Below are 12 films that contain copper with their electron affinity and ionisation energy. Each value was computed in VASP 6.6.1 at the LDA level.

```
crystal,crystal structure,film,electron affinity (eV),ionisation energy (eV)
BaSrCuBrO2(11-20),R3m,4.1 Å,1.757,3.32
Ba2Cu2O3(100),–,"13 Å, Ba at the surface",1.923,3.66
ScAlCu2O4(11-20),P-3m1,4.5 Å,3.068,4.52
Li2CuO2(010),Immm,3.6 Å,3.113,3.14
CuBiSeO(100),P4/nmm,3.9 Å,3.615,3.98
BaCu2PbO3(100),–,"13 Å, Pb at the surface",3.627,4.61
InCuTe2(110),I-42d,4.3 Å,4.062,4.99
ScInCu2O4(11-20),P-3m1,6.4 Å,4.175,4.84
GaCuSe2(110),I-42d,7.8 Å,4.197,5.33
InCuPI(11-20),R3m,10.3 Å,4.254,5.11
CuAsS(100),Pnma,11.2 Å,4.431,4.54
InCuO2(11-20),P6_3/mmc,4.9 Å,4.578,4.91
```

In most cases, where the electron affinity is larger, the ionisation energy is higher. Compare CuAsS(100) and InCuTe2(110). CuAsS(100) has the larger electron affinity, 4.431 eV against 4.062 eV. Its ionisation energy, 4.54 eV, is still lower than the 4.99 eV of InCuTe2(110).

Mean electron affinity: 2.436 eV for the 3 crystals that contain barium, 3.944 eV for the others. ScAlCu2O4(11-20) and Li2CuO2(010) have nearly the same electron affinity, 3.068 eV and 3.113 eV. Their ionisation energy differs clearly: 4.52 eV against 3.14 eV.